The table below lists the work function and density of states near the Fermi level of 7 films that contain nickel, calculated with r2SCAN in VASP 6.6.1. The geometries used were taken from prior relaxations with PBEsol.

```json
[
  {"crystal": "NiS(001)", "crystal structure": "–", "film": "14 Å, S at the surface", "work function (eV)": 5.3, "DOS within 0.2 eV of the Fermi level (states/eV per atom)": 0.77},
  {"crystal": "NiPtSiGe(100)", "crystal structure": "Pmn2_1", "film": "3.6 Å", "work function (eV)": 5.0, "DOS within 0.2 eV of the Fermi level (states/eV per atom)": 0.56},
  {"crystal": "Fe2CoNi(001)", "crystal structure": "Cmcm", "film": "4.0 Å", "work function (eV)": 4.8, "DOS within 0.2 eV of the Fermi level (states/eV per atom)": 0.47},
  {"crystal": "Ni2PtSi3(001)", "crystal structure": "–", "film": "8 Å, Pt at the surface", "work function (eV)": 4.8, "DOS within 0.2 eV of the Fermi level (states/eV per atom)": 0.35},
  {"crystal": "TiAlNiRu(110)", "crystal structure": "P4mm", "film": "6.4 Å", "work function (eV)": 4.6, "DOS within 0.2 eV of the Fermi level (states/eV per atom)": 0.44},
  {"crystal": "KNi2Se2(100)", "crystal structure": "I4/mmm", "film": "3.9 Å", "work function (eV)": 4.5, "DOS within 0.2 eV of the Fermi level (states/eV per atom)": 0.73},
  {"crystal": "Zn2GaNi4Pb(110)", "crystal structure": "–", "film": "8 Å, Pb at the surface", "work function (eV)": 4.2, "DOS within 0.2 eV of the Fermi level (states/eV per atom)": 0.56}
]
```

Sorting the entries by work function did not bring any order into the density of states near the Fermi level. The highest density of states near the Fermi level in the table belonged to NiS(001), at 0.77 states/eV per atom, and the lowest to Ni2PtSi3(001), at 0.35 states/eV per atom.